Crystals of three elements, calculated minimum direct gaps

The following table contains calculated minimum direct gaps for 9 crystals of three elements. The calculations used HSE06 as implemented in Quantum ESPRESSO. These calculations used structures relaxed in advance with PBE+D3(BJ). The column of mean atomic mass depends only on the formula of each crystal, not on the calculations.

```
crystal         minimum direct gap (eV)  mean atomic mass (u)
Zr2I3Br3 (Pm)                      0.62                   100
HfTiS4 (P2/m)                      1.02                    59
Ti2CO2 (I-4m2)                     1.80                    28
AlBN2 (P-6m2)                      3.63                    16
HfTiCl8 (P2)                       3.74                    51
AlPS4 (P-42c)                      3.94                    31
LaIO (P4/nmm)                      4.46                    94
ZrHfCl8 (P2)                       4.87                    55
CaHBr (P4/nmm)                     5.05                    40
```

In this table the minimum direct gap and the mean atomic mass show no clear relation. The 3 crystals in the table that contain titanium differ in mean minimum direct gap from the others: 2.19 eV compared with 3.76 eV.